### Calculated volumes per atom of crystals of space group P-4m2 that contain antimony

The table below lists the calculated volumes per atom of 12 crystals of space group P-4m2 that contain antimony, obtained with PET-OMat-S in UPET 0.3.1. Mean atomic masses need no calculation of this kind, since they follow from the formula.

| crystal | volume per atom (Å³) | mean atomic mass (u) |
|---|---|---|
| AlGa2SbN4 | 12.97 | 43 |
| GaSbN2 | 15.04 | 55 |
| GaSbP2 | 25.25 | 63 |
| TiAl2GaSb2As2 | 27.18 | 71 |
| GaBSb2 | 23.84 | 81 |
| AlInB2Sb4 | 25.27 | 81 |
| Ga2SbAs | 26.87 | 84 |
| GaSbAs2 | 29.04 | 85 |
| InBSb2 | 26.50 | 92 |
| InAlSb2 | 33.20 | 96 |
| La2InNiSb4 | 26.33 | 117 |
| Ca2Sn2Pb3Sb | 29.23 | 133 |

If the rows are compared pairwise, the one with the higher mean atomic mass usually also has the larger volume per atom. Against the tendency, La2InNiSb4 combines a higher mean atomic mass than TiAl2GaSb2As2 (117 u against 71 u) with a volume per atom that is smaller (26.33 Å³ against 27.18 Å³).